**Band gaps in crystals that contain sodium**

The table holds calculated band gaps. It covers 17 crystals that contain sodium. The calculations used HSE06@PBE in GPAW. The atomic positions and cells were relaxed with PBE before this step. The mean atomic mass is not a calculated result. It follows from the formula.

| crystal | structure | band gap (eV) | mean atomic mass (u) |
|---|---|---|---|
| NaNbBi2O6 | P4mm | 2.6 | 62.98 |
| NaLiS2 | P3m1 | 2.1 | 23.51 |
| NaMgSb | P4/nmm | 1.6 | 56.35 |
| Na2LiF3 | P-3m1 | 8.8 | 18.32 |
| NaS2 | I-42d | 3.0 | 29.04 |
| K2NaGaAs2 | Ibam | 1.4 | 53.46 |
| KNaNb2O6 | R3m | 4.2 | 34.39 |
| NaLiNb2O6 | R32 | 4.2 | 31.17 |
| NaSbO3 | Pnma | 2.5 | 38.55 |
| NaTaO3 | Cmcm | 5.7 | 50.39 |
| NaLaSn2O6 | Amm2 | 2.9 | 49.53 |
| NaH | rock salt | 4.8 | 12.00 |
| NaLiB2O4 | I-4 | 8.5 | 14.44 |
| NaTaO3 | P4/mbm | 4.1 | 50.39 |
| KNa2AuO2 | Imm2 | 1.8 | 52.34 |
| Na2MgC2O6 | R-3 | 6.6 | 17.30 |
| Rb3NaMg4F12 | Im-3m | 8.8 | 30.23 |

In most cases a higher mean atomic mass goes with a smaller band gap. This is a tendency, not a law. An exception: NaTaO3 (Cmcm) has a higher mean atomic mass than NaLiS2 (50.39 u against 23.51 u). Its band gap is larger all the same (5.7 eV against 2.1 eV). Rb3NaMg4F12 and NaH form a further exception. With 30.23 u, Rb3NaMg4F12 has a higher mean atomic mass than NaH with 12.00 u. But the band gap of Rb3NaMg4F12 is larger: 8.8 eV for Rb3NaMg4F12, 4.8 eV for NaH. For the 3 crystals that contain potassium, the band gap averages 2.5 eV. The remaining crystals average 4.7 eV.